Computed density and volume per atom of crystals that contain lead

Calculated here with MACE-MPA-0+D3(BJ) in MACE 0.3.16: density and volume per atom of 11 crystals that contain lead, one row per crystal. For reference, the mean atomic mass is read off the formula rather than calculated.

| crystal | mean atomic mass (u) | density (g/cm³) | volume per atom (Å³) |
|---|---|---|---|
| PbO (Pbcm) | 111.60 | 9.6 | 19.39 |
| HfSnPb2O6 (P4mm) | 80.76 | 9.5 | 14.14 |
| Hf2TiSnPb4O12 (I4mm) | 77.22 | 9.3 | 13.86 |
| Ba2SnPbO6 (P4/mmm) | 69.66 | 7.6 | 15.28 |
| SrTi2PbO6 (I-42m) | 48.65 | 6.6 | 12.17 |
| ZrPbS2F2 (P4mm) | 66.76 | 6.6 | 16.81 |
| Zn2PbI6 (R3m) | 122.15 | 6.0 | 33.74 |
| CsPbI3 (Pnma) | 144.16 | 5.4 | 44.74 |
| SiPbI6 (C2) | 124.59 | 5.3 | 39.02 |
| CsPbI3 (cubic perovskite) | 144.16 | 4.8 | 50.37 |
| GePbCl6 (P312) | 61.57 | 3.3 | 31.43 |

Looking down the volume per atom column, the values run from 12.17 Å³ for SrTi2PbO6 to 50.37 Å³ for CsPbI3 (cubic perovskite). On the whole, mean atomic mass and volume per atom rise together. Where the mean atomic mass is higher, the volume per atom is mostly larger too. Not every pair follows the tendency. The mean atomic mass of HfSnPb2O6 is higher than that of GePbCl6 (80.76 u versus 61.57 u), while its volume per atom of 14.14 Å³ is smaller than the 31.43 Å³ of GePbCl6.